Table of density, volume per atom and band gap for crystals that contain magnesium

This table holds 17 crystals that contain magnesium. For each one it gives the density, volume per atom and band gap, as calculated with LAK in VASP 6.6.1.

```
crystal,structure,density (g/cm³),volume per atom (Å³),band gap (eV)
MgNiSb,half-Heusler,6.0,18.966,0.000
Mg2Sn,antifluorite,3.5,26.597,0.000
KMgP,P4/nmm,2.1,24.632,2.640
Mg4SiSnO8,F-43m,4.2,10.425,4.218
KMgSb,P4/nmm,3.2,32.336,1.681
MgB2,P6/mmm,2.7,9.466,0.000
MgCdSe2,P3m1,4.3,28.502,2.111
Mg4Se3O,Pm-3m,4.0,18.324,2.158
LiMg,P-3m1,1.2,21.463,0.000
CaMg2,I4/mmm,1.8,27.983,0.000
MgTe,zinc blende,3.6,34.630,3.205
LiMg,WC type,1.2,21.153,0.000
MgCd2TeO6,Fm-3m,6.6,11.863,0.719
MgH2,rutile,1.4,10.054,4.676
MgZnTe2,P-4m2,4.4,32.369,2.179
Mg3CdO4,Pm-3m,4.8,10.802,2.066
LiMg2Zn,Heusler,2.8,18.130,0.000
```

Knowing the band gap of a crystal here does not tell us much about its density. Group the crystals that contain lithium. There are 3 of them, with a mean band gap of 0.000 eV. The others average 1.832 eV.